The table below collects the mean nearest-neighbour distance, band gap and formation energy of 11 crystals that contain cadmium, all of them calculated with r2SCAN in VASP.

```
crystal              mean nearest-neighbour distance (Å)  band gap (eV)  formation energy (eV/atom)
Tl2CdCl4 (I4/mmm)                                 2.7317          3.385                     -1.2376
MgZnCdO3 (P1)                                     1.9966          1.510                     -1.8929
Cd2TeSe (I-42d)                                   2.7105          1.024                     -0.6509
Cd5TeSe2S2 (I-4m2)                                2.6286          0.923                     -0.7158
Cd4TeS3 (Cm)                                      2.5874          0.838                     -0.7036
Cd2As3P (C2)                                      2.4437          0.741                     -0.1458
CdSi2 (R-3m)                                      2.5462          0.000                      0.3243
GaCdCuO3 (P3m1)                                   2.1000          0.000                     -1.1668
Zr5CdPb3 (P6_3/mcm)                               2.9661          0.000                     -0.3605
CdHg4Te5 (Imm2)                                   2.8435          0.000                     -0.2646
CdHgSn2Se2 (Pmma)                                 2.8436          0.000                     -0.2349
```

The band gap broadly moves against the formation energy, so that crystals whose formation energy is higher tend to have a band gap that is smaller. Compare Cd2TeSe and GaCdCuO3. Although the formation energy of Cd2TeSe is higher (-0.6509 eV/atom against -1.1668 eV/atom), its band gap (1.024 eV) is larger than the 0.000 eV of GaCdCuO3. The comparison of Cd2As3P with Zr5CdPb3 also runs against the trend. With a formation energy of -0.1458 eV/atom, Cd2As3P exceeds the -0.3605 eV/atom of Zr5CdPb3 and thus has the higher formation energy, but its band gap (0.741 eV) is larger than the value of 0.000 eV obtained for Zr5CdPb3. The formation energies range from -1.8929 eV/atom for MgZnCdO3 up to 0.3243 eV/atom for CdSi2.